The following values are calculated, not measured: band gap and lattice parameter c for 6 crystals of space group R3 that contain selenium, obtained with LDA in CP2K.

<table>
<tr><th>crystal</th><th>band gap (eV)</th><th>c (Å)</th></tr>
<tr><td>Cr2AlCuSe6</td><td>0.00</td><td>16.7664</td></tr>
<tr><td>AlGa2InSe6</td><td>0.00</td><td>17.5733</td></tr>
<tr><td>Mg2SiGeSe6</td><td>0.19</td><td>17.8005</td></tr>
<tr><td>Zn2SiGeSe6</td><td>0.21</td><td>18.3177</td></tr>
<tr><td>Sc2AlGaSe6</td><td>0.67</td><td>18.3068</td></tr>
<tr><td>Mg5ZnSe6</td><td>2.11</td><td>20.2323</td></tr>
</table>

As a rule, though not without exceptions, a larger lattice parameter c goes together with a larger band gap in this table. An exception is Zn2SiGeSe6: its lattice parameter c (18.3177 Å) is larger than that of Sc2AlGaSe6 (18.3068 Å), yet its band gap (0.21 eV) is smaller than that of Sc2AlGaSe6 (0.67 eV). The lattice parameter c ranges from 16.7664 Å for Cr2AlCuSe6 to 20.2323 Å for Mg5ZnSe6. Measured band gaps are generally larger than those obtained with LDA.